### Crystals that contain gallium: Young's modulus, longitudinal speed of sound and transverse speed of sound

Here we list 9 crystals that contain gallium together with their Young's modulus, longitudinal speed of sound and transverse speed of sound. The values are results of GFN1-xTB calculations that we run in tblite 0.8.0.

| crystal | Young's modulus (GPa) | longitudinal speed of sound (km/s) | transverse speed of sound (km/s) |
|---|---|---|---|
| Al6GaBP8 (F-43m) | 96 | 7.119 | 3.869 |
| GaIn3AsN3 (Cm) | 40 | 3.718 | 1.532 |
| Ga6BiPO14 (R3m) | 87 | 5.001 | 2.464 |
| Ga4SbAs3 (Amm2) | 68 | 4.213 | 2.266 |
| Al2GaAs2P (P1) | 81 | 5.309 | 2.849 |
| Ga3SbN4 (Pm) | 94 | 5.028 | 2.395 |
| AlGa3In6P10 (C2) | 80 | 5.170 | 2.697 |
| Ga8GeSnO16 (P-1) | 129 | 5.605 | 2.982 |
| GaB3P4 (P-43m) | 195 | 8.444 | 4.957 |

As a rule, where the longitudinal speed of sound is higher, the transverse speed of sound is higher too. Compare Ga3SbN4 with Ga6BiPO14: Ga3SbN4 has the higher longitudinal speed of sound, 5.028 km/s against 5.001 km/s, while its transverse speed of sound of 2.395 km/s is lower than the 2.464 km/s of Ga6BiPO14. The transverse speed of sound ranges from 1.532 km/s for GaIn3AsN3 to 4.957 km/s for GaB3P4.